Calculated maximum atomic spin moment and maximum gap near the Fermi level of point defects in crystals that contain chlorine

The following data cover 10 point defects in crystals that contain chlorine. For each crystal they give the maximum atomic spin moment and maximum gap near the Fermi level, calculated with HSE06 in VASP 6.6.1. The geometries used here come from an earlier relaxation with PBEsol.

| crystal | crystal structure | defect | max. spin moment of an atom (μB) | max. gap near the Fermi level (eV) |
|---|---|---|---|---|
| LiCl | rock salt | Cl vacancy, cell of 31 atoms | 0.0 | 4.6 |
| Cs2PtCl6 | Fm-3m | Pt vacancy, cell of 35 atoms | 0.6 | 2.4 |
| Li4BrCl3 | C2/m | Br interstitial, +3% biaxial strain in the (001) plane, cell of 33 atoms | 0.4 | 4.3 |
| Cs2MnCl4 | I4/mmm | Cu-doped, cell of 28 atoms | 4.5 | 3.5 |
| Cs2BrCl | P4/mmm | 25% S, +1.2% biaxial strain in the (001) plane | 0.5 | 4.2 |
| Li4H8Br3ClO4 | Pm | 25% Ni | 0.9 | 1.6 |
| PbCl2 | – | 12.5% Te, sheet | 0.4 | 2.3 |
| ScTeCl | – | 14.3% Si, sheet | 0.2 | 1.6 |
| Li3Ag3BrCl5 | P3m1 | Ag vacancy (site 2 of 3), cell of 35 atoms | 0.1 | 2.9 |
| RbNiCl3 | P6_3/mmc | Ni vacancy, cell of 29 atoms | 1.6 | 3.0 |

The table shows no clear relation between the maximum atomic spin moment and the maximum gap near the Fermi level.